## Crystals of two elements: density of states near the Fermi level, net spin moment per atom and Fermi velocity

The table below lists the density of states near the Fermi level, net spin moment per atom and Fermi velocity of 11 crystals of two elements, all calculated with LDA (VWN) in FLEUR. These calculations start from structures that had already been relaxed with rev-vdW-DF2.

```
crystal  structure  DOS within 0.2 eV of the Fermi level (states/eV per atom)  net moment per atom (μB)  mean Fermi velocity (×10⁵ m/s)
CrTe2        P-3m1                                                       0.53                     0.796                           4.904
NiO      rock salt                                                       0.95                     0.000                           4.115
MnTe2    CdI2 type                                                       0.77                     0.924                           3.572
CrSe2    CdI2 type                                                       0.62                     0.721                           3.405
VSe2     CdI2 type                                                       0.81                     0.000                           2.994
MnS2          R-3m                                                       0.54                     0.899                           2.421
CrS2     CdI2 type                                                       0.74                     0.682                           2.410
FeCl2    CdI2 type                                                       0.83                     1.333                           1.378
FeCl2         R-3m                                                       0.83                     1.333                           1.376
FeCl2        P-3m1                                                       0.83                     1.333                           1.368
FeI2     CdI2 type                                                       1.27                     1.331                           0.854
```

Averaged over the 4 crystals that contain iron, the net spin moment per atom is 1.333 μB, against 0.575 μB for the remaining crystals. On the whole, the Fermi velocity decreases as the net spin moment per atom increases. Not every pair follows this. Although MnTe2 has a larger net spin moment per atom than CrS2 (0.924 μB against 0.682 μB), its Fermi velocity is higher (3.572 ×10⁵ m/s against 2.410 ×10⁵ m/s).